## Table of indium-doped crystals with distance to the site's neighbours, substitution energy and change in volume per atom

Here we collect distance to the site's neighbours, substitution energy and change in volume per atom of 10 indium-doped crystals, each value calculated with PBEsol using the unnamed plane-wave code.

```
crystal,crystal structure,defect,mean distance to neighbours (Å),substitution energy (eV),change in volume (%)
SiGe5N8,Pm,"In-doped, cell of 28 atoms",2.038,2.9,3.48
V2AuPdS4,P-3m1,"In-doped, cell of 32 atoms",2.496,5.1,5.75
Cu2HgGeS4,I-42m,"In-doped, +1.5% biaxial strain in the (001) plane, cell of 32 atoms",2.536,-0.1,0.44
MnZnNi6,P4/mmm,"In-doped, cell of 32 atoms",2.562,0.5,1.92
KHgAs,P6_3/mmc,"In-doped, cell of 24 atoms",2.626,0.4,1.02
Si5Sn3,Amm2,"In-doped, cell of 32 atoms",2.637,0.2,-0.44
CoSi,P2_13,"In-doped, cell of 32 atoms",2.646,5.1,4.26
ZrZn2,cubic Laves,"In-doped, cell of 24 atoms",2.678,0.2,2.18
IrRuSi2,P4/mmm,"In-doped, cell of 32 atoms",2.836,3.6,2.45
Ti5Ga4,P6_3/mcm,"In-doped, cell of 36 atoms",2.885,0.6,1.52
```

The substitution energy and the change in volume per atom tend to rise together here: a higher substitution energy usually comes with a larger change in volume per atom. Not every pair follows the pattern. For In-doped Ti5Ga4 and In-doped ZrZn2, the substitution energies are 0.6 eV and 0.2 eV, so In-doped Ti5Ga4 has the higher substitution energy, yet the changes in volume per atom are 1.52 % and 2.18 %, and the change in volume per atom of In-doped Ti5Ga4 is the smaller one. For the change in volume per atom, In-doped V2AuPdS4 leads the table with 5.75 %, and In-doped Si5Sn3 comes last with −0.44 %. Each defect is neutral, and its energy counts atoms exchanged with the pure elements.